Minimum direct gaps computed for crystals that contain tantalum

Using GPAW 26.7.0 at the r2SCAN level, we obtain the minimum direct gaps for 10 crystals that contain tantalum. The table below summarizes them. We derive the mean atomic mass from the formula alone, not from the calculations.

```
crystal    structure  mean atomic mass (u)  minimum direct gap (eV)
LuScTa2O8         Cm                 59.15                     4.57
TaAlO4          P2/c                 45.32                     4.42
LaYTaNbO8         P2                 52.47                     4.30
Ba2YTaO6       Fm-3m                 64.05                     3.96
Ba2Ta2O7        Imma                 68.05                     3.63
La2ScTaO7       Cmmm                 55.97                     3.25
TaAlPb2O6      Fm-3m                 71.83                     3.17
Na2TaNbO6      Fm-3m                 41.58                     2.40
Ta2Nb4S15         Cm                 57.83                     0.72
TaVIr2O8        Cmm2                 62.03                     0.50
```

Among these crystals, LuScTa2O8 has the largest minimum direct gap, 4.57 eV, and TaVIr2O8 the smallest, 0.50 eV. In this table the minimum direct gap and the mean atomic mass show no clear relation.